## Values of distance to the site's neighbours and change in volume per atom across point defects in crystals that contain aluminium

The table below lists the distance to the site's neighbours and change in volume per atom of 13 point defects in crystals that contain aluminium, all calculated with r2SCAN in VASP 6.6.1.

| crystal | crystal structure | defect | mean distance to neighbours (Å) | change in volume (%) |
|---|---|---|---|---|
| Al5GaN6 | P31m | 5.56% O | 1.96 | 1.2 |
| AlWO4 | C2/m | 25% Co | 2.00 | 1.9 |
| Mg2AlIN2 | I-4m2 | Li-doped, cell of 30 atoms | 2.08 | -0.8 |
| AlAgO2 | P6_3/mmc | Pb-doped, cell of 32 atoms | 2.15 | 6.7 |
| Al2GaAs3 | P3m1 | Si-doped, cell of 24 atoms | 2.42 | -0.1 |
| Al5SbAs2P2 | R3m | Ge-doped, cell of 30 atoms | 2.51 | 0.6 |
| Al7Sb6As | R3m | 14.3% Zn | 2.66 | -0.8 |
| AlCu | C2/m | 20% Ga | 2.68 | 0.3 |
| AlAgAs2P2 | C2 | Se-doped, cell of 24 atoms | 2.69 | 0.3 |
| Al3Cu4Ag3 | P3m1 | 6.25% Pt | 2.75 | 0.6 |
| TiTaAl12Mo2 | I4/mmm | Ga-doped, cell of 32 atoms | 2.79 | 0.0 |
| Al4Ni3Pt | Cmmm | Pb-doped, cell of 32 atoms | 2.84 | 3.3 |
| Sc2Al | P6_3/mmc | Zn-doped, cell of 36 atoms | 3.08 | -0.2 |

No crystal in the table has a distance to the site's neighbours above that of Zn-doped Sc2Al (3.08 Å) or below that of Al5GaN6 with 5.56% O (1.96 Å). As far as this table goes, the distance to the site's neighbours and the change in volume per atom are not related in any obvious way.